Table of defect formation energy and maximum shift of a host atom: point defects in crystals that contain ruthenium

Below are calculated values of the defect formation energy and maximum shift of a host atom for 11 point defects in crystals that contain ruthenium. The method throughout was PBE, run in Quantum ESPRESSO.

```
crystal    crystal structure                                                                 defect  defect formation energy (eV)  max. shift of a host atom (Å)
ScRuP                  P-62m                    P vacancy (next to 3 Ru and 6 Sc), cell of 26 atoms                           4.5                           0.19
HfIrRu2O8               Pmmm                             O vacancy (next to 3 Ru), cell of 23 atoms                           3.6                           0.21
RuSb2                   Pnnm  Sb vacancy, −2.4% biaxial strain in the (001) plane, cell of 23 atoms                           2.9                           0.21
Al2RhRu                   Pm                             Rh vacancy (site 1 of 3), cell of 23 atoms                           2.6                           0.05
Ru                       hcp                                       O interstitial, cell of 37 atoms                           2.1                           0.15
Ru3PbO8                 Cmmm               O vacancy (next to 1 O, 1 Pb and 2 Ru), cell of 23 atoms                           2.0                           0.81
Pt4Ru                 I4/mmm                   Pt vacancy (next to 8 Pt and 4 Ru), cell of 24 atoms                           1.5                           0.06
Al2Ru                 I4/mmm                                           Ru vacancy, cell of 26 atoms                           0.9                           0.07
NiRuSi2               Pmn2_1                                    Ru-on-Ni antisite, cell of 32 atoms                           0.4                           0.12
TiTaRu2              Heusler                                       H interstitial, cell of 33 atoms                           0.3                           0.27
AlCuRu          half-Heusler                                           Ru vacancy, cell of 23 atoms                          -0.8                           0.79
```

The largest maximum shift of a host atom in the table belongs to the O vacancy in Ru3PbO8 (0.81 Å), and the smallest to the Rh vacancy in Al2RhRu (0.05 Å). Maximum shift of a host atom and defect formation energy do not appear to be connected in any clear way across these crystals.

Neutral defects throughout. The energies assume atoms are exchanged with the pure elements.